For 9 point defects in crystals that contain iodine, the gap between filled and empty levels and maximum atomic spin moment were calculated with LDA using CP2K 2026.2. The values are given below. The crystal structures had been relaxed beforehand with PBEsol, a different method from the one used here.

| crystal | crystal structure | defect | gap between filled and empty levels (eV) | max. spin moment of an atom (μB) |
|---|---|---|---|---|
| Ca2IN | R-3m | Ca vacancy, cell of 27 atoms | 0.00 | 0.008 |
| Cs3Rb3IBr2Cl3 | Cmm2 | Te-doped, cell of 36 atoms | 0.00 | 0.804 |
| CsRbIBr | P4/mmm | 12.5% Te | 0.00 | 0.919 |
| CdHgPI | Pmm2 | Hg vacancy, cell of 31 atoms | 0.05 | 0.769 |
| AsI3 | – | Ge-doped, sheet, cell of 32 atoms | 0.10 | 0.145 |
| CdI2 | – | 4.17% S, sheet | 0.13 | 0.685 |
| CrH12IN4Cl2 | C2/m | Cl vacancy, cell of 39 atoms | 0.62 | 4.014 |
| RbCdH2I3O | Cc | N-doped, cell of 32 atoms | 1.17 | 0.772 |
| Rb2IBr | P4/mmm | H interstitial, cell of 33 atoms | 1.53 | 0.589 |

A mean gap between filled and empty levels of 0.68 eV is obtained for the 4 crystals that contain rubidium, compared with 0.18 eV for the others. No clear relation between gap between filled and empty levels and maximum atomic spin moment is seen in this table.